Computed minimum direct gap and effective electron mass of crystals of three elements

The table lists the minimum direct gap and effective electron mass of 13 crystals of three elements, calculated with PBEsol+D3(BJ) in GPAW 26.7.0. The crystal structures had been relaxed with r2SCAN+D3(BJ) before these calculations. Unlike the other columns, the mean atomic mass was derived from the formula rather than calculated.

```json
[
  {"crystal": "Ga3In5Se8", "structure": "P3m1", "mean atomic mass (u)": 88.4, "minimum direct gap (eV)": 0.40, "electron mass (mₑ)": 0.09},
  {"crystal": "In4Se3S", "structure": "P3m1", "mean atomic mass (u)": 91.0, "minimum direct gap (eV)": 0.42, "electron mass (mₑ)": 0.09},
  {"crystal": "GaIn3S4", "structure": "P3m1", "mean atomic mass (u)": 67.8, "minimum direct gap (eV)": 0.75, "electron mass (mₑ)": 0.15},
  {"crystal": "GaInS2", "structure": "P6_3mc", "mean atomic mass (u)": 62.2, "minimum direct gap (eV)": 0.95, "electron mass (mₑ)": 0.16},
  {"crystal": "Ga4Se3S", "structure": "P3m1", "mean atomic mass (u)": 68.5, "minimum direct gap (eV)": 1.01, "electron mass (mₑ)": 0.14},
  {"crystal": "Ga4Se3S", "structure": "Cm", "mean atomic mass (u)": 68.5, "minimum direct gap (eV)": 1.03, "electron mass (mₑ)": 0.14},
  {"crystal": "Al2TeSe", "structure": "P-6m2", "mean atomic mass (u)": 65.1, "minimum direct gap (eV)": 1.09, "electron mass (mₑ)": 0.52},
  {"crystal": "SbI3Cl8", "structure": "P-1", "mean atomic mass (u)": 65.5, "minimum direct gap (eV)": 1.12, "electron mass (mₑ)": 1.88},
  {"crystal": "SiSeS", "structure": "P3m1", "mean atomic mass (u)": 46.4, "minimum direct gap (eV)": 1.50, "electron mass (mₑ)": 0.35},
  {"crystal": "CdH2O2", "structure": "P-3m1", "mean atomic mass (u)": 29.3, "minimum direct gap (eV)": 1.98, "electron mass (mₑ)": 0.32},
  {"crystal": "MgZnI4", "structure": "P2/m", "mean atomic mass (u)": 99.5, "minimum direct gap (eV)": 2.56, "electron mass (mₑ)": 0.77},
  {"crystal": "ZnH2O2", "structure": "P-3m1", "mean atomic mass (u)": 19.9, "minimum direct gap (eV)": 2.74, "electron mass (mₑ)": 0.36},
  {"crystal": "AsPO4", "structure": "Pnma", "mean atomic mass (u)": 28.3, "minimum direct gap (eV)": 4.91, "electron mass (mₑ)": 1.16}
]
```

In general, a larger minimum direct gap went together with a larger effective electron mass, although not in every case. The comparison of ZnH2O2 with SbI3Cl8 ran counter to this: a minimum direct gap of 2.74 eV against 1.12 eV came with an effective electron mass of 0.36 mₑ against 1.88 mₑ, so the effective electron mass of ZnH2O2 was smaller. The minimum direct gap ranged from 0.40 eV for Ga3In5Se8 to 4.91 eV for AsPO4. The mean minimum direct gap was 3.21 eV among the 3 crystals that contain oxygen and 1.08 eV among the others.